FLEUR was used with LDA (VWN) to calculate densities of states near the Fermi level. The calculations cover 11 crystals of space group R3m. The table below gives the results. Before these calculations, the structures had been relaxed with rev-vdW-DF2. The mean atomic mass is fixed by the composition. The calculations play no part in it.

```
crystal     DOS within 0.2 eV of the Fermi level (states/eV per atom)  mean atomic mass (u)
ReTe2                                                           0.833                   147
CaSiTe3                                                         0.715                    90
NiPtTeS                                                         0.681                   103
CuPbTeS                                                         0.616                   108
NiPtS2                                                          0.590                    79
PdPtTeS                                                         0.557                   115
GePbSe3                                                         0.464                   103
GaGe2BiTe5                                                      0.312                   118
GaInGe2Te5                                                      0.296                   108
SnPbSe3                                                         0.294                   113
SiPbSe3                                                         0.246                    94
```

- In this table, the mean atomic mass and the density of states near the Fermi level show no clear relation.
- Consider the 3 crystals that contain selenium. Their density of states near the Fermi level averages 0.335 states/eV per atom. The remaining crystals average 0.575 states/eV per atom.
- For ReTe2, the density of states near the Fermi level is 0.833 states/eV per atom. No other crystal in the table reaches this value. At the other end, SiPbSe3 has the lowest density of states near the Fermi level, 0.246 states/eV per atom.
- Going down the group in the series SiPbSe3 0.246 states/eV per atom, GePbSe3 0.464 states/eV per atom, SnPbSe3 0.294 states/eV per atom, the density of states near the Fermi level goes up at some steps and down at others.